## Computed band gaps for crystals that contain oxygen

For 12 crystals that contain oxygen, the band gaps given below were obtained from rSCAN calculations carried out in GPAW. Prior to these calculations, all structures were relaxed with PBE. No calculation is needed for the mean atomic mass, which follows from the composition given by the formula.

| crystal | band gap (eV) | mean atomic mass (u) |
|---|---|---|
| Ba2HfReO6 (P4/mmm) | 0.000 | 73.54 |
| ZnFeO2 (Pmmm) | 0.000 | 38.31 |
| ZnCdO2 (P4/mmm) | 0.000 | 52.45 |
| Na2TeO (P31m) | 0.424 | 47.39 |
| WSnO5 (I4mm) | 2.532 | 54.65 |
| Si2GeSnO8 (Immm) | 2.839 | 31.29 |
| CsLiTa2O6 (R3m) | 3.343 | 59.77 |
| HfSiO4 (P2_1/c) | 3.557 | 45.10 |
| Y2O3 (P-3m1) | 4.634 | 45.16 |
| BaNa2MgP2O8 (P-3) | 5.767 | 28.40 |
| SiO2 (P3_221) | 6.333 | 20.03 |
| SiO2 (I4_1/amd) | 6.661 | 20.03 |

Band gap and mean atomic mass are negatively correlated in this set: crystals whose band gap is larger mostly have a lower mean atomic mass. One exception concerns CsLiTa2O6 and ZnFeO2. The band gap is larger for CsLiTa2O6 (3.343 eV) than for ZnFeO2 (0.000 eV), whereas the mean atomic mass is higher for CsLiTa2O6 (59.77 u) than for ZnFeO2 (38.31 u).